For 9 point defects in crystals that contain oxygen, the distance to the site's neighbours and change in volume per atom were calculated with MACE-MPA-0+D3(BJ). The calculations were run in MACE 0.3.16, and the results are collected in the table.

| crystal | crystal structure | defect | mean distance to neighbours (Å) | change in volume (%) |
|---|---|---|---|---|
| Ca3P2O8 | R-3m | 25% Si | 1.64 | 1.8 |
| SnO2 | Pbcn | 25% Mn | 1.94 | -5.4 |
| K6MnO4 | P6_3mc | Fe-doped, cell of 44 atoms | 1.96 | 0.2 |
| SiO2 | P4_12_12 | 25% Sb | 1.99 | 9.1 |
| BaZrO3 | cubic perovskite | V-doped, cell of 40 atoms | 2.02 | -2.0 |
| MgGeO3 | Cm | 16.7% Ga | 2.05 | 1.2 |
| LiAlO2 | P4_12_12 | 25% Zn | 2.08 | 4.3 |
| BaTiO3 | Amm2 | 16.7% Ni | 2.09 | -0.8 |
| YTaO4 | P2/c | 25% Hf | 2.23 | -3.8 |

When the distance to the site's neighbours and the change in volume per atom are compared across the table, no consistent relation is found. Of all crystals in the table, Ca3P2O8 with 25% Si has the smallest distance to the site's neighbours (1.64 Å) and YTaO4 with 25% Hf the largest (2.23 Å).